# Table of density of states near the Fermi level and maximum atomic spin moment for films that contain oxygen

Calculated data: density of states near the Fermi level and maximum atomic spin moment of 11 films that contain oxygen. Method: LDA. Program: CP2K. The calculations use structures relaxed beforehand with PBEsol.

| crystal | crystal structure | film | DOS within 0.2 eV of the Fermi level (states/eV per atom) | max. spin moment of an atom (μB) |
|---|---|---|---|---|
| CrO2(100) | P4_2/mnm | 8.8 Å | 0.4 | 2.341 |
| VO2(100) | rutile | 4.5 Å | 0.4 | 1.130 |
| Zn2NiO3(110) | – | 9 Å, Ni at the surface | 0.4 | 1.441 |
| Zn2FeO3(110) | – | 9 Å, Fe at the surface | 0.4 | 3.659 |
| V5Se2O8(100) | – | 11 Å, Se at the surface | 0.5 | 1.421 |
| Cu3SO2(101) | – | 8 Å, S at the surface | 0.5 | 0.000 |
| Ti9N2O7(10-11) | – | 7 Å, N at the surface | 0.5 | 0.000 |
| Cu3SeO2(101) | – | 8 Å, Se at the surface | 0.6 | 0.000 |
| V2O3(0001) | R-3c | 4.7 Å | 0.8 | 2.175 |
| MgFe2O3(001) | I4/mmm | 6.4 Å | 0.8 | 3.685 |
| Ti8Cr4C3O3(110) | – | 7 Å, Cr at the surface | 1.3 | 0.000 |

Similar maximum atomic spin moment does not mean similar density of states near the Fermi level here. Zn2FeO3(110) and MgFe2O3(001) have 3.659 μB and 3.685 μB, but 0.4 states/eV per atom and 0.8 states/eV per atom. Maximum atomic spin moment says little about density of states near the Fermi level in this set. No clear pattern shows.